### Computed maximum zone-centre phonon frequency without LO shift and volume per atom of selected crystals of three elements

Below are the maximum zone-centre phonon frequency without LO shift and volume per atom of 10 crystals of three elements. They were calculated, not measured. The method was PBEsol, and the program was the unnamed code. Mean atomic masses come from the formulas alone. No calculation was needed for them.

| crystal | structure | mean atomic mass (u) | max. phonon at Γ, no LO shift (cm⁻¹) | volume per atom (Å³) |
|---|---|---|---|---|
| Li2SO4 | Fddd | 15.7 | 1140.19 | 10.1 |
| AlMoC2 | P-6m2 | 36.7 | 693.42 | 11.4 |
| Li3W4O12 | Im-3m | 49.9 | 884.41 | 11.9 |
| NbAl6W | P4/mmm | 54.8 | 371.40 | 15.3 |
| Ti2AlW | P4/mmm | 76.6 | 315.37 | 15.8 |
| Mn5In6Co | Immm | 85.2 | 261.81 | 18.5 |
| In2BAs3 | Imm2 | 77.5 | 598.85 | 22.4 |
| Ga3SbAs2 | I-4m2 | 80.1 | 248.56 | 24.6 |
| AlAuTe2 | I-42d | 119.8 | 307.29 | 29.5 |
| MgGeBi2 | I-42d | 128.7 | 227.91 | 34.0 |

Crystals with a higher mean atomic mass mostly have a lower maximum zone-centre phonon frequency without LO shift. An exception appears with AlAuTe2 and Ga3SbAs2. With 119.8 u, AlAuTe2 has the higher mean atomic mass, while Ga3SbAs2 has 80.1 u. The maximum zone-centre phonon frequency without LO shift of AlAuTe2, 307.29 cm⁻¹, is higher than the 248.56 cm⁻¹ of Ga3SbAs2. Sorted by maximum zone-centre phonon frequency without LO shift, the table starts with MgGeBi2 at 227.91 cm⁻¹. It ends with Li2SO4 at 1140.19 cm⁻¹.